Calculated band gap and formation energy of crystals that contain calcium

Below you will find 13 crystals that contain calcium, together with their band gap and formation energy. These numbers were calculated using VASP and PBEsol.

```
crystal,structure,band gap (eV),formation energy (eV/atom)
BaCaTi2O6,Imm2,2.27,-3.207
SrCaZrSnO6,F-43m,3.88,-2.800
CaVPbO4,I4mm,0.00,-2.287
K3Ca2Cl7,I4/mmm,4.74,-2.195
Sr2CaSe3,P-3m1,1.95,-2.054
CaZrPI,R3m,0.00,-1.174
Ca3N2,R-3c,0.82,-0.892
Ca2HN,R-3m,1.94,-0.891
SrCaPb2Se6,I-42m,0.00,-0.770
CaLi3GaTe4,P-43m,0.62,-0.718
CaCuBi,P6_3/mmc,0.00,-0.494
Ca2GaAg,Amm2,0.00,-0.359
Ca4Li2ZnCd,R-3m,0.00,-0.142
```

Of the crystals in the table, Ca4Li2ZnCd has the highest formation energy, at -0.142 eV/atom, and BaCaTi2O6 has the lowest, at -3.207 eV/atom. In most cases, a crystal whose band gap is larger has a lower formation energy. Not every pair follows this. The formation energy of Ca2HN (-0.891 eV/atom) is higher than that of CaVPbO4 (-2.287 eV/atom), even though Ca2HN has a larger band gap, 1.94 eV against 0.00 eV. Splitting the table in two is useful here: the 3 crystals that contain oxygen average -2.765 eV/atom in formation energy, and the others average -0.969 eV/atom.